For this table we calculated the density of states near the Fermi level and substitution energy of 11 point defects in crystals that contain niobium, using PBE as implemented in SIESTA.

| crystal | crystal structure | defect | DOS within 0.4 eV of the Fermi level (states/eV per atom) | substitution energy (eV) |
|---|---|---|---|---|
| ZrNbC2 | P4/mmm | Pb-doped, cell of 32 atoms | 0.30 | 8.3 |
| TaNb2C3 | P-3m1 | Pb-doped, cell of 24 atoms | 0.35 | 8.0 |
| Ba2TiNbO6 | P4/mmm | Cs-doped, cell of 30 atoms | 0.17 | 2.8 |
| TiTaNbSi6 | P2 | In-doped, cell of 36 atoms | 0.29 | 1.9 |
| TaNbN2 | P-6m2 | B-doped, cell of 36 atoms | 0.26 | 1.8 |
| ScNbB4 | Pmmm | C-doped, cell of 24 atoms | 0.17 | 1.5 |
| ZrNbO4 | P-4m2 | F-doped, cell of 24 atoms | 0.47 | 0.8 |
| TaNb3Al12 | Pmmm | V-doped, cell of 32 atoms | 0.18 | 0.6 |
| Ba2ZrNbO6 | P4/mmm | F-doped, cell of 40 atoms | 0.23 | 0.5 |
| TaNb3N4 | P-6m2 | V-doped, cell of 32 atoms | 0.12 | 0.3 |
| NbSi2 | P6_422 | Ta-doped, cell of 27 atoms | 0.32 | 0.2 |

If you compare substitution energy with density of states near the Fermi level row by row, no consistent trend shows up. The substitution energy spans from 0.2 eV for Ta-doped NbSi2 up to 8.3 eV for Pb-doped ZrNbC2. For the defect energies, the defects are neutral and atoms are taken from or returned to the pure elements.